Calculations with PET-OMAD-S, run in UPET 0.3.1, provide the surface energy and mean nearest-neighbour distance of the 13 films with (110) faces below.

<table>
<tr><th>crystal</th><th>crystal structure</th><th>film</th><th>surface energy (J/m²)</th><th>mean nearest-neighbour distance (Å)</th></tr>
<tr><td>YAuSn(110)</td><td>half-Heusler</td><td>11.7 Å</td><td>1.28</td><td>2.823</td></tr>
<tr><td>Ti2AlGa(110)</td><td>Pmmm</td><td>9.3 Å</td><td>1.75</td><td>2.732</td></tr>
<tr><td>NbMo(110)</td><td>CsCl type</td><td>6.8 Å</td><td>2.73</td><td>2.708</td></tr>
<tr><td>NbW4(110)</td><td>I4/mmm</td><td>6.7 Å</td><td>3.28</td><td>2.673</td></tr>
<tr><td>AlSb(110)</td><td>zinc blende</td><td>11.0 Å</td><td>0.61</td><td>2.649</td></tr>
<tr><td>LuS(110)</td><td>rock salt</td><td>11.3 Å</td><td>0.74</td><td>2.617</td></tr>
<tr><td>Al2Cu(110)</td><td>antifluorite</td><td>6.1 Å</td><td>1.41</td><td>2.465</td></tr>
<tr><td>MgTaN2(110)</td><td>P4/mmm</td><td>10.9 Å</td><td>1.19</td><td>2.119</td></tr>
<tr><td>ZrTi2CN2(110)</td><td>I4/mmm</td><td>6.6 Å</td><td>1.34</td><td>2.090</td></tr>
<tr><td>BaLi4N2(110)</td><td>I4_1/amd</td><td>5.4 Å</td><td>0.91</td><td>1.982</td></tr>
<tr><td>Si3Ge2C3(110)</td><td>Fmm2</td><td>9.5 Å</td><td>1.69</td><td>1.950</td></tr>
<tr><td>AlN(110)</td><td>zinc blende</td><td>7.7 Å</td><td>2.36</td><td>1.843</td></tr>
<tr><td>CuPN2(110)</td><td>I-42d</td><td>4.6 Å</td><td>1.61</td><td>1.674</td></tr>
</table>

The mean nearest-neighbour distance ranges from 1.674 Å for CuPN2(110) to 2.823 Å for YAuSn(110). No clear pattern connects the surface energies in this table with the mean nearest-neighbour distances.